# Crystals that contain niobium: density and volume per atom

These 16 crystals that contain niobium are listed with their density and volume per atom, which we calculated with rVV10 in the unnamed code. The formula alone gives the mean atomic mass. It does not depend on the calculations.

| crystal | mean atomic mass (u) | density (g/cm³) | volume per atom (Å³) |
|---|---|---|---|
| NbSnS4 (P2/m) | 56.64 | 4.171 | 22.6 |
| NbS2 (R3m) | 52.34 | 4.343 | 20.0 |
| NbBr2O (C2) | 67.18 | 4.799 | 23.2 |
| HfTaNb2S8 (C2/m) | 66.81 | 5.404 | 20.5 |
| TaNbS4 (P2/m) | 67.02 | 5.569 | 20.0 |
| NbSe2 (R3m) | 83.62 | 6.087 | 22.8 |
| NbMoSe4 (P-6m2) | 84.12 | 6.375 | 21.9 |
| NbSbTe4 (P-6m2) | 120.84 | 6.482 | 31.0 |
| Ta2Nb2Te3Se2S3 (P3m1) | 98.72 | 6.919 | 23.7 |
| NbWTe2S2 (P3m1) | 99.34 | 7.085 | 23.3 |
| TaNbTeSe3 (P3m1) | 106.39 | 7.273 | 24.3 |
| NbWSe4 (P-6m2) | 98.77 | 7.413 | 22.1 |
| Ta2NbWTe3Se2S3 (P3m1) | 106.30 | 7.578 | 23.3 |
| NbWTe2Se2 (P3m1) | 114.98 | 7.704 | 24.8 |
| NbTe (P-3m1) | 110.25 | 7.740 | 23.7 |
| NbW2CN2 (Pm) | 83.44 | 11.993 | 11.6 |

NbSbTe4 has the largest volume per atom in the table, 31.0 Å³, while NbW2CN2 has the smallest, 11.6 Å³. Sort by mean atomic mass and the volume per atom mostly climbs along, though a few crystals step out of line. NbW2CN2 breaks this: its mean atomic mass is higher than that of NbSnS4, 83.44 u against 56.64 u, yet its volume per atom is smaller, 11.6 Å³ against 22.6 Å³. Compare NbMoSe4 and NbW2CN2: the mean atomic mass is almost equal (84.12 u against 83.44 u), the volume per atom is not (21.9 Å³ against 11.6 Å³).